The table lists the volume per atom, elastic constant C12 and elastic constant C11 of 8 crystals with the half-Heusler structure, as calculated at the SevenNet-0 level with SevenNet 0.13.0.

```json
[
  {"crystal": "TiRhAs", "volume per atom (Å³)": 17.28, "C12 (GPa)": 128, "C11 (GPa)": 183.99},
  {"crystal": "HfCuSb", "volume per atom (Å³)": 22.95, "C12 (GPa)": 99, "C11 (GPa)": 84.04},
  {"crystal": "ZrNiSn", "volume per atom (Å³)": 19.49, "C12 (GPa)": 90, "C11 (GPa)": 169.77},
  {"crystal": "AlGaAu", "volume per atom (Å³)": 19.15, "C12 (GPa)": 80, "C11 (GPa)": 90.42},
  {"crystal": "ScHF", "volume per atom (Å³)": 11.46, "C12 (GPa)": 59, "C11 (GPa)": 61.85},
  {"crystal": "AlInHg", "volume per atom (Å³)": 25.61, "C12 (GPa)": 45, "C11 (GPa)": 37.19},
  {"crystal": "CaMgGe", "volume per atom (Å³)": 26.16, "C12 (GPa)": 20, "C11 (GPa)": 81.97},
  {"crystal": "KInCu", "volume per atom (Å³)": 29.68, "C12 (GPa)": -2, "C11 (GPa)": 24.85}
]
```

- A higher elastic constant C12 is, in most cases, accompanied by a smaller volume per atom.
- HfCuSb goes against this: its elastic constant C12 is higher than that of ScHF (99 GPa against 59 GPa), yet its volume per atom is larger (22.95 Å³ against 11.46 Å³).
- Among the crystals listed, the volume per atom is largest for KInCu, at 29.68 Å³, and smallest for ScHF, at 11.46 Å³.